## Computed mean nearest-neighbour distance, formation energy and density of crystals of space group Fd-3m

Using UPET 0.3.1 with PET-MAD-S 1.6, we calculated the mean nearest-neighbour distance, formation energy and density of 11 crystals of space group Fd-3m. Here are the numbers. Unlike the other columns, the mean atomic mass is simply worked out from the formula.

| crystal | mean atomic mass (u) | mean nearest-neighbour distance (Å) | formation energy (eV/atom) | density (g/cm³) |
|---|---|---|---|---|
| Zr2CN | 52 | 2.32 | −1.59 | 6.874 |
| HfS2 | 81 | 2.55 | −1.83 | 5.804 |
| AlCu | 45 | 2.66 | −0.07 | 5.632 |
| Al3Te4 | 84 | 2.72 | −0.44 | 4.962 |
| Ga3Te4 | 103 | 2.74 | −0.24 | 5.884 |
| LiAl | 17 | 2.74 | −0.19 | 1.772 |
| TaW | 182 | 2.80 | −0.07 | 17.977 |
| In3Te4 | 122 | 2.91 | −0.40 | 5.901 |
| SrSnSe2 | 91 | 3.07 | −1.36 | 5.148 |
| CdPbTe2 | 144 | 3.11 | −0.47 | 7.588 |
| NaTl | 114 | 3.24 | −0.19 | 7.186 |

The mean nearest-neighbour distance and the mean atomic mass mostly move together here. A crystal with a larger mean nearest-neighbour distance usually also has a higher mean atomic mass. The trend does not hold for LiAl and HfS2. The mean nearest-neighbour distance is 2.74 Å for LiAl and 2.55 Å for HfS2, while the mean atomic mass is 17 u for LiAl, which is lower than the 81 u of HfS2. A further exception shows up for NaTl and TaW. With 3.24 Å against 2.80 Å, NaTl has the larger mean nearest-neighbour distance of the two, while its mean atomic mass (114 u) is lower than that of TaW (182 u). The mean nearest-neighbour distance barely differs between Al3Te4 (2.72 Å) and LiAl (2.74 Å), yet the mean atomic mass is 84 u for the first and 17 u for the second.